The table lists the band gap on the k-point mesh and maximum atomic spin moment of 13 crystals of space group Cmcm, calculated with r2SCAN in VASP 6.6.1. Before these calculations, the structures had been relaxed with PBE+U. Zero stands for any gap under 0.1 eV.

```
crystal     gap on the k-point mesh (eV)  max. spin moment of an atom (μB)
Sr2CaCr2O7                          0.00                              1.99
LiVGeO4                             0.96                              1.84
V2InAgO6                            0.00                              1.05
Sr3CoMo2O9                          0.00                              2.45
BaNi2B2O7                           1.43                              1.86
VMnTc2O8                            0.00                              4.18
MnIn3Ni2O9                          0.22                              2.33
RbCrPtF7                            0.75                              2.94
KCrTlO3                             0.28                              1.92
ZrCr2O5                             1.45                              2.90
CsLiCrO3                            0.00                              1.99
ZrCo2O5                             0.43                              3.02
Cs2KMn2O4                           0.00                              3.50
```

Although RbCrPtF7 and ZrCr2O5 were nearly matched in maximum atomic spin moment (2.94 μB against 2.90 μB), the band gap on the k-point mesh came out at 0.75 eV for RbCrPtF7 and 1.45 eV for ZrCr2O5. In these results, maximum atomic spin moment and band gap on the k-point mesh did not appear to be related in any clear way.